**Crystals of space group P-43m and their elastic constant C12, maximum zone-centre phonon frequency without LO shift, volume per atom and estimated Vickers hardness**

What follows is a table of 12 crystals of space group P-43m with their elastic constant C12, maximum zone-centre phonon frequency without LO shift, volume per atom and estimated Vickers hardness. None of the values is measured. All were calculated at the r2SCAN level using the unnamed plane-wave code.

```
crystal  C12 (GPa)  max. phonon at Γ, no LO shift (cm⁻¹)  volume per atom (Å³)  estimated Vickers hardness (GPa)
SnC7         152.4                                  1195                   8.1                              30.6
Ge3C5        121.9                                   853                  10.2                              29.2
Si3SnC4      126.4                                   808                  11.6                              24.1
Al4PN3       122.0                                   603                  12.6                              14.5
Ga4PN3       114.7                                   565                  13.4                              13.4
Si7Ge         59.4                                   507                  20.4                              10.2
Si5Ge3        54.6                                   474                  21.0                               9.8
GeSn4C3       72.7                                   527                  18.9                               9.5
In4PN3        95.0                                   500                  17.8                               6.8
Sn5C3         68.5                                   480                  20.3                               6.4
Si3Sn5        39.1                                   333                  29.1                               5.5
In4Sb3P       36.8                                   274                  32.6                               3.6
```

On the whole, crystals with a higher maximum zone-centre phonon frequency without LO shift also have a higher estimated Vickers hardness, though the pattern is not without exceptions. One exception is In4PN3 compared with Si5Ge3. Although the maximum zone-centre phonon frequency without LO shift of In4PN3 is higher, at 500 cm⁻¹ against 474 cm⁻¹, its estimated Vickers hardness of 6.8 GPa is lower than the 9.8 GPa of Si5Ge3.